The table below lists the bulk modulus, lattice parameter a and shear modulus of 17 crystals of space group P2/m that contain nitrogen, all of which were calculated with PET-OMAD-S in UPET.

```
crystal       bulk modulus (GPa)  a (Å)  shear modulus (GPa)
HfTaNb2N4                    305   5.40                  156
Ti7MoN8                      283   5.17                  149
YSc2N3                       187   5.65                  143
Sc8AlInN10                   196   5.47                  141
Sc4Al2GaInN8                 201   5.38                  140
Zr2HfTiN4                    247   5.44                  137
YScAlN3                      190   5.54                  131
Sc4AlGa2InN8                 180   5.44                  130
YScAlGaN4                    176   5.49                  123
YAl2InN4                     194   5.33                  122
Sc2AlInN4                    207   5.34                  121
Y2ScAlN4                     179   5.62                  109
Y6ScGaN8                     167   5.86                  100
YAlIn2N4                     161   5.56                   94
Y2AlInN4                     180   5.52                   85
TiMo2N3                      295   5.12                   75
Nb2PNO                       149   5.40                   47
```

Of all the entries, Y6ScGaN8 shows the largest lattice parameter a, namely 5.86 Å, and TiMo2N3 the smallest, namely 5.12 Å. There is a general tendency for the bulk modulus to be lower where the lattice parameter a is larger, even if not every crystal follows it. This tendency does not hold everywhere. YSc2N3 has a larger lattice parameter a than Nb2PNO (5.65 Å against 5.40 Å), yet its bulk modulus of 187 GPa is higher than the 149 GPa of Nb2PNO. HfTaNb2N4 and Sc4Al2GaInN8 have almost the same lattice parameter a (5.40 Å and 5.38 Å), yet their bulk modulus differs clearly, at 305 GPa and 201 GPa. On average, the lattice parameter a is 5.24 Å among the 3 crystals that contain titanium, compared with 5.50 Å among the rest of the table.